## Calculated density of states near the Fermi level and defect formation energy for point defects in crystals that contain titanium

For 11 point defects in crystals that contain titanium, density of states near the Fermi level and defect formation energy as calculated with PBEsol using VASP.

| crystal | crystal structure | defect | DOS within 0.4 eV of the Fermi level (states/eV per atom) | defect formation energy (eV) |
|---|---|---|---|---|
| Ti2AlCu | Pmmm | Cu vacancy, cell of 31 atoms | 1.0 | 2.146 |
| Ti6Al5Ga | C2/m | Al-on-Ti antisite (next to 6 Al, 2 Ga and 4 Ti), cell of 36 atoms | 0.8 | 0.241 |
| Ti3TaSi4 | Pmmm | Si vacancy (site 1 of 2), cell of 31 atoms | 0.7 | 2.275 |
| Zr3Ti5N4 | Amm2 | N vacancy (next to 4 Ti and 2 Zr), cell of 23 atoms | 0.6 | 4.414 |
| Ti4HgPbC2 | P-6m2 | Hg-on-Pb antisite, cell of 32 atoms | 0.5 | -0.379 |
| Ti3NbO8 | Cmmm | Ti vacancy (site 1 of 2), cell of 23 atoms | 0.5 | 9.839 |
| Hf2TiN3 | P-3m1 | N vacancy (next to 3 Hf and 3 Ti), cell of 23 atoms | 0.4 | 3.325 |
| Zr2Ti2CN3 | R3m | Zr-on-Ti antisite (next to 3 C and 3 N), cell of 32 atoms | 0.3 | 0.178 |
| TiNbC2 | P4/mmm | Nb vacancy, cell of 31 atoms | 0.3 | 6.943 |
| ZrTiC2 | R-3m | Zr vacancy, cell of 27 atoms | 0.3 | 9.008 |
| ZrTiSi4 | Amm2 | Si vacancy (site 3 of 4), cell of 53 atoms | 0.3 | 1.584 |

The Ti vacancy in Ti3NbO8 tops the table in defect formation energy with 9.839 eV, and the Hg-on-Pb antisite in Ti4HgPbC2 comes last with -0.379 eV. Here, knowing density of states near the Fermi level says little about defect formation energy. The energies given are for neutral defects, where atoms are exchanged with the pure elements.